Table of density and longitudinal speed of sound for crystals that contain nitrogen

The values in this table are density and longitudinal speed of sound for 10 crystals that contain nitrogen, calculated in VASP at the MS2 level.

```
crystal	density (g/cm³)	longitudinal speed of sound (km/s)
HfN (rock salt)	14.07	6.06
GaN (rock salt)	7.48	7.81
ScInN2 (P4/mmm)	6.45	7.47
Sc3InN4 (Pm-3m)	5.40	8.64
TiN (rock salt)	5.41	10.35
InN (rock salt)	8.56	5.92
ScIn3N4 (Pm-3m)	7.50	6.63
TaN (rock salt)	15.35	5.79
ScN (rock salt)	4.30	10.24
GaN (wurtzite)	6.22	7.41
```

The longitudinal speed of sound and the density broadly run in opposite directions here. A higher longitudinal speed of sound usually means a lower density, though not in every case. An example that does not fit is GaN (rock salt) against GaN (wurtzite): 7.81 km/s against 7.41 km/s in longitudinal speed of sound, but 7.48 g/cm³ against 6.22 g/cm³ in density, so the density of GaN (rock salt) is higher.